For 8 cadmium-doped crystals, the table gives substitution energy, density of states near the Fermi level and distance to the site's neighbours. The values come from PBEsol calculations that I run in the unnamed plane-wave code.

| crystal | crystal structure | defect | substitution energy (eV) | DOS within 0.4 eV of the Fermi level (states/eV per atom) | mean distance to neighbours (Å) |
|---|---|---|---|---|---|
| Ni | fcc | Cd-doped, cell of 27 atoms | 0.927 | 1.5 | 2.528 |
| Mg3Sc2Ru | P4/mmm | Cd-doped, cell of 54 atoms | -0.275 | 0.5 | 3.124 |
| Al7Si | P4/mmm | Cd-doped, cell of 64 atoms | 0.238 | 0.4 | 2.880 |
| In | I4/mmm | Cd-doped, cell of 27 atoms | 0.138 | 0.4 | 3.283 |
| FeBi2 | I4/mcm | Cd-doped, cell of 24 atoms | -0.202 | 0.9 | 3.307 |
| AlPt2 | Pnma | Cd-doped, cell of 24 atoms | 2.239 | 0.4 | 2.761 |
| Ti2InC | P6_3/mmc | Cd-doped, cell of 32 atoms | 0.567 | 0.4 | 3.055 |
| Zr3Nb2Ga3 | P6_3/mcm | Cd-doped, cell of 32 atoms | 1.878 | 0.7 | 2.916 |

The distance to the site's neighbours ranges from 2.528 Å for Cd-doped Ni up to 3.307 Å for Cd-doped FeBi2. I see a tendency for the substitution energy to be lower in crystals whose distance to the site's neighbours is larger. Against this tendency, Cd-doped In has a larger distance to the site's neighbours than Cd-doped Mg3Sc2Ru (3.283 Å against 3.124 Å) and yet a higher substitution energy (0.138 eV against -0.275 eV). Each defect is neutral, and its energy is for atoms exchanged with the pure elements.